# Table of computed band gap and surface energy for films with (10-10) faces

Listed below are 6 films with (10-10) faces together with their band gap and surface energy. These quantities were computed with AM05, and the calculations were run in SIESTA.

| crystal | crystal structure | film | band gap (eV) | surface energy (J/m²) |
|---|---|---|---|---|
| MgZnSe2(10-10) | P6_3mc | 3.6 Å | 2.7 | 0.35 |
| PtTe2(10-10) | CdI2 type | 3.5 Å | 0.5 | 0.40 |
| MgTe(10-10) | NiAs type | 14.7 Å | 1.3 | 0.51 |
| AlP(10-10) | wurtzite | 6.7 Å | 1.7 | 0.82 |
| NiCuSb2(10-10) | P-3m1 | 14.0 Å | 0.0 | 0.94 |
| Zr2BC(10-10) | R-3m | 4.8 Å | 0.0 | 2.77 |

In general, the surface energy tends to be lower where the band gap is larger. One deviation concerns AlP(10-10) and PtTe2(10-10). The band gap is larger for AlP(10-10), at 1.7 eV against 0.5 eV, but the surface energy of AlP(10-10), 0.82 J/m², is higher than that of PtTe2(10-10), 0.40 J/m².